### Crystals that contain silver: linear thermal expansion coefficient at 300 K, effective electron mass, mean nearest-neighbour distance and effective hole mass

What follows is a table of linear thermal expansion coefficient at 300 K, effective electron mass, mean nearest-neighbour distance and effective hole mass for 6 crystals that contain silver, computed with PBEsol in Quantum ESPRESSO.

\begin{tabular}{lrrrrr}
\hline
crystal & structure & linear thermal expansion at 300 K (×10⁻⁶/K) & electron mass (mₑ) & mean nearest-neighbour distance (Å) & hole mass (mₑ) \\
\hline
ScAgO2 & P6\_3/mmc & 6.40 & 0.6 & 2.07 & 1.5 \\
BaAgSF & P4/nmm & 20.79 & 0.4 & 2.63 & 0.8 \\
NaAgCl2 & P4/mmm & 35.28 & 0.3 & 2.75 & 0.7 \\
AgCl & rock salt & 26.41 & 0.3 & 2.72 & 0.6 \\
LiAg3Br4 & Pm-3m & 31.10 & 0.2 & 2.82 & 0.6 \\
Li3AgCl4 & Pm-3m & 40.91 & 0.3 & 2.62 & 0.5 \\
\hline
\end{tabular}

The effective hole mass and the linear thermal expansion coefficient at 300 K mostly move in opposite directions here, with a larger effective hole mass usually meaning a smaller linear thermal expansion coefficient at 300 K. Compare NaAgCl2 with AgCl: the effective hole mass is 0.7 mₑ for NaAgCl2 and 0.6 mₑ for AgCl, so NaAgCl2 has the larger effective hole mass. Even so, its linear thermal expansion coefficient at 300 K of 35.28 ×10⁻⁶/K is larger than the 26.41 ×10⁻⁶/K of AgCl. If you separate out the 3 crystals that contain chlorine, their mean linear thermal expansion coefficient at 300 K is 34.20 ×10⁻⁶/K, compared with 19.43 ×10⁻⁶/K for the rest. Of the crystals in the table, Li3AgCl4 has the largest linear thermal expansion coefficient at 300 K (40.91 ×10⁻⁶/K) and ScAgO2 the smallest linear thermal expansion coefficient at 300 K (6.40 ×10⁻⁶/K).